Below are 6 point defects in crystals that contain tin with their substitution energy, change in volume per atom, distance to the site's neighbours and maximum gap near the Fermi level. The values were calculated with PBEsol, using GPAW.

| crystal | crystal structure | defect | substitution energy (eV) | change in volume (%) | mean distance to neighbours (Å) | max. gap near the Fermi level (eV) |
|---|---|---|---|---|---|---|
| Si3Sn2C5 | R3m | B-doped, cell of 30 atoms | 2.587 | −2.1 | 1.8036 | 0.853 |
| ZrSn3S8 | R-3m | As-doped, cell of 24 atoms | 1.728 | 0.3 | 2.7058 | 0.400 |
| MgGa2SnAs4 | I-42m | Hg-doped, cell of 40 atoms | 1.225 | 0.9 | 2.6223 | 0.239 |
| SiSn | zinc blende | Sb-doped, cell of 32 atoms | 0.821 | 0.6 | 2.6309 | 0.226 |
| Cu2ZnSnS4 | I-4 | Cr-doped, cell of 32 atoms | 0.071 | −2.4 | 2.2258 | 0.314 |
| SnS2 | I4_1/amd | Ca-doped, cell of 24 atoms | −0.401 | 3.6 | 2.8062 | 0.889 |

Of the crystals in the table, Ca-doped SnS2 has the largest change in volume per atom, 3.6 %, and Cr-doped Cu2ZnSnS4 the smallest change in volume per atom, −2.4 %. In most cases, the crystal with the larger distance to the site's neighbours also has the larger change in volume per atom. As-doped ZrSn3S8 and Hg-doped MgGa2SnAs4 go against this. The distance to the site's neighbours of As-doped ZrSn3S8 is larger (2.7058 Å against 2.6223 Å), but its change in volume per atom is smaller (0.3 % against 0.9 %). These are neutral defects. The reference for the exchanged atoms is the pure elements.